Calculated formation energy, density and mean nearest-neighbour distance of crystals that contain silver

Below, 15 crystals that contain silver are listed together with their formation energy, density and mean nearest-neighbour distance, which were obtained from MACE-MPA-0 calculations in MACE 0.3.16.

```
crystal       structure  formation energy (eV/atom)  density (g/cm³)  mean nearest-neighbour distance (Å)
YAgO2             P-6m2                     -2.0831            5.826                                 2.32
In2Ag3BiO6         C2/m                     -1.0877            7.186                                 2.16
Ag6AsPO6             R3                     -0.7751            7.003                                 1.97
Ag6SbAsO8           P23                     -0.7192            6.434                                 2.04
MnIn2AgS4         I-42m                     -0.4578            4.330                                 2.47
NaGa2AgTe4          I-4                     -0.4498            4.827                                 2.74
AlCd2AgTe4         Amm2                     -0.4111            5.246                                 2.74
AlCuAg             P3m1                     -0.0306            7.216                                 2.62
InNiAgAu          F-43m                     -0.0112           11.778                                 2.80
InCuAgAu           Pmm2                     -0.0011           11.311                                 2.84
InAg2              R-3m                      0.0202            9.073                                 2.93
Cu2Ag3AuSn2         R3m                      0.0566           10.269                                 2.84
Co4Ag5Sn3          P3m1                      0.1869            9.516                                 2.66
TiCu2AgW           I4mm                      0.2177           10.395                                 2.71
AgP3         Cu3Au type                      0.7118            5.165                                 2.84
```

The highest formation energy in the table is found for AgP3 (0.7118 eV/atom), the lowest for YAgO2 (-2.0831 eV/atom). Crystals with a larger mean nearest-neighbour distance tend to have a higher formation energy as well.

One exception is given by InNiAgAu, whose mean nearest-neighbour distance (2.80 Å) is larger than that of Co4Ag5Sn3 (2.66 Å) while its formation energy (-0.0112 eV/atom) is lower than that of Co4Ag5Sn3 (0.1869 eV/atom). InCuAgAu and TiCu2AgW also depart from the tendency. Although a larger mean nearest-neighbour distance is obtained for InCuAgAu (2.84 Å, compared with 2.71 Å for TiCu2AgW), its formation energy of -0.0011 eV/atom is lower than the 0.2177 eV/atom found for TiCu2AgW. The 4 crystals that contain oxygen have a mean formation energy of -1.1663 eV/atom. For the others, the mean is -0.0153 eV/atom. These calculations do not establish that all of the crystals can be made. Some of them exist only on paper.